The table below lists the density of states near the Fermi level and electron–phonon coupling constant of 13 crystals that contain tungsten, calculated with r2SCAN in the unnamed code.

| crystal | structure | DOS within 0.2 eV of the Fermi level (states/eV per atom) | electron–phonon coupling λ |
|---|---|---|---|
| ZrNb2WN4 | P3m1 | 0.39 | 1.6 |
| TaWMo2N4 | Pmm2 | 0.46 | 1.1 |
| VWN2 | P-6m2 | 0.49 | 0.5 |
| Ta2W3C5 | P-6m2 | 0.41 | 0.5 |
| AgW3 | Cu3Au type | 0.50 | 0.5 |
| TaNbW2 | Heusler | 0.71 | 0.4 |
| Rh2W | Cmcm | 0.78 | 0.4 |
| TiWSi2Ge2 | F222 | 0.34 | 0.4 |
| Pt3Ru3W2 | P-6m2 | 0.65 | 0.4 |
| AlCuWMo | F-43m | 0.49 | 0.4 |
| WMo | P4/nmm | 0.46 | 0.3 |
| NbWMo | I4mm | 0.39 | 0.2 |
| W2Si3Ge | P4mm | 0.08 | 0.1 |

Within this table, the density of states near the Fermi level and the electron–phonon coupling constant show no clear relation to each other. The highest density of states near the Fermi level in the table belongs to Rh2W, at 0.78 states/eV per atom, while the lowest is that of W2Si3Ge, at 0.08 states/eV per atom.